The table below gives gap between filled and empty levels and maximum atomic spin moment for 8 point defects in crystals that contain oxygen. All values were obtained from TASK calculations carried out in VASP 6.6.1. Relaxation of the crystal structures had been carried out earlier, with PBEsol.

| crystal | crystal structure | defect | gap between filled and empty levels (eV) | max. spin moment of an atom (μB) |
|---|---|---|---|---|
| BaZrO3 | cubic perovskite | 8.33% P | 0.00 | 0.35 |
| LaNbO4 | C2/c | Ba-doped, cell of 24 atoms | 0.00 | 0.09 |
| SrTiO3 | cubic perovskite | 25% Gd | 0.00 | 6.59 |
| SrSiO3 | cubic perovskite | Sc-doped, cell of 40 atoms | 0.00 | 0.80 |
| GdTaO4 | C2/c | Cl-doped, cell of 24 atoms | 0.04 | 6.76 |
| Sc2Ge2O7 | C2/m | Bi-doped, cell of 33 atoms | 0.98 | 0.24 |
| Al2O3 | R-3c | Se-doped, cell of 40 atoms | 1.36 | 0.51 |
| SrO2 | Cmcm | Sc-doped, cell of 48 atoms | 1.36 | 0.60 |

Of all entries, Cl-doped GdTaO4 shows the largest maximum atomic spin moment and Ba-doped LaNbO4 the smallest, at 6.76 μB and 0.09 μB respectively. The maximum atomic spin moment does not follow the gap between filled and empty levels in any evident way here.